The table lists the mean nearest-neighbour distance, minimum direct gap and ionisation energy of 16 films with (001) faces that contain oxygen. I calculated all values with PBE in VASP 6.6.1.

```
crystal        crystal structure                    film  mean nearest-neighbour distance (Å)  minimum direct gap (eV)  ionisation energy (eV)
LiO2(001)                   Pnnm                   5.3 Å                                1.548                    0.398                     4.6
AlPO4(001)                  P2_1                   4.5 Å                                1.577                    5.537                     8.2
Si5Se2O8(001)                  –  9 Å, Se at the surface                                1.686                    2.478                     6.4
MgSiO3(001)                 C2/m                  16.7 Å                                1.707                    2.662                     6.0
MgWO4(001)                  P2/c                   5.0 Å                                1.818                    4.405                     7.8
HfGeO4(001)               I4_1/a                  10.6 Å                                1.848                    3.735                     7.5
GeO2(001)                      –  7 Å, Ge at the surface                                1.851                    0.474                     7.1
MgTi2O5(001)                Cmcm                  10.1 Å                                1.853                    2.551                     6.1
NbAlO4(001)                 C2/m                  18.7 Å                                1.874                    3.282                     6.8
BaO2(001)                 I4/mmm                   6.9 Å                                1.893                    2.596                     4.4
MgTa2O6(001)            P4_2/mnm                  13.9 Å                                1.937                    2.774                     7.5
HfO2(001)                   Pnma                  13.0 Å                                2.070                    3.800                     7.7
MgZnO2(001)             I4_1/amd                   6.5 Å                                2.123                    2.551                     4.6
ZnO(001)               rock salt                  13.0 Å                                2.158                    1.925                     5.2
LaLuO3(001)                 Pnma                   8.7 Å                                2.206                    3.329                     5.2
Ba2PbO4(001)              I4/mmm                  20.1 Å                                2.329                    1.260                     4.0
```

Crystals with a higher ionisation energy mostly have a larger minimum direct gap as well. GeO2(001) does not follow this: its ionisation energy is higher than that of BaO2(001) (7.1 eV against 4.4 eV), yet its minimum direct gap is smaller (0.474 eV against 2.596 eV). Comparing Si5Se2O8(001) with LaLuO3(001) gives another exception, since for Si5Se2O8(001) a higher ionisation energy (6.4 eV against 5.2 eV) comes together with a minimum direct gap that is smaller (2.478 eV against 3.329 eV). The minimum direct gap is largest for AlPO4(001) (5.537 eV) and smallest for LiO2(001) (0.398 eV).